10 crystals of space group Imm2 that contain phosphorus listed. Their minimum direct gap and density were calculated with LDA, run in GPAW. Not computed: mean atomic mass. It is fixed by the formula.

| crystal | minimum direct gap (eV) | mean atomic mass (u) | density (g/cm³) |
|---|---|---|---|
| Ga3Sb2P | 0.2 | 80.61 | 5.38 |
| In3AsP2 | 0.3 | 80.22 | 5.24 |
| Ga5As4P | 0.7 | 67.93 | 5.16 |
| Ga3AsP2 | 1.3 | 57.67 | 4.61 |
| Ga2InP3 | 1.2 | 57.86 | 4.47 |
| Al2GaSb2P | 0.6 | 66.36 | 4.38 |
| Al3Sb2P | 0.8 | 59.24 | 3.89 |
| Al2InAsP2 | 1.4 | 50.94 | 3.80 |
| Al2GaP3 | 1.8 | 36.10 | 2.98 |
| Al3AsP2 | 1.4 | 36.30 | 2.90 |

Crystals with a higher density mostly have a higher mean atomic mass too. Not without exceptions. Not all pairs follow. For Ga3AsP2, density is 4.61 g/cm³ and mean atomic mass is 57.67 u. For Al2GaSb2P, density is 4.38 g/cm³ and mean atomic mass is 66.36 u. So the higher density comes with the lower mean atomic mass here. Density of Al2GaSb2P is lower than that of Ga3AsP2. This is despite its heavier atoms. The reason is the volume per atom: 25.2 Å³ for Al2GaSb2P, 20.8 Å³ for Ga3AsP2. Density is mean atomic mass divided by that volume. Of these crystals, 5 contain aluminium. Their densities average 3.59 g/cm³, against 4.97 g/cm³ for the others. For density, Ga3Sb2P is at the top with 5.38 g/cm³ and Al3AsP2 at the bottom with 2.90 g/cm³.